Unnamed-code calculations at the PBEsol level supplied the defect formation energy and gap between filled and empty levels of the 6 oxygen vacancies collected here.

```
crystal	crystal structure	defect	defect formation energy (eV)	gap between filled and empty levels (eV)
Sr2LaRuO6	R-3	O vacancy, cell of 29 atoms	3.3	0.00
K4IrO4	I4/m	O vacancy, cell of 35 atoms	3.6	0.00
Ti3VO8	Cm	O vacancy (site 7 of 8), cell of 35 atoms	4.9	0.08
Ba2CuO2F	R-3m	O vacancy, cell of 41 atoms	4.9	1.24
ScAl3O6	Cm	O vacancy (next to 3 Al and 1 Sc), cell of 29 atoms	6.6	2.07
Al4SnO8	C2/m	O vacancy (next to 3 Al), cell of 25 atoms	6.3	2.58
```

A higher defect formation energy generally goes with a larger gap between filled and empty levels here, although individual crystals may not follow it. One pair that goes against it is the O vacancy in ScAl3O6 and the O vacancy in Al4SnO8. Although the O vacancy in ScAl3O6 has the higher defect formation energy, 6.6 eV compared with 6.3 eV, its gap between filled and empty levels of 2.07 eV is smaller than the 2.58 eV of the O vacancy in Al4SnO8.

These are neutral defects. Their energies are calculated for atoms exchanged with the pure elements.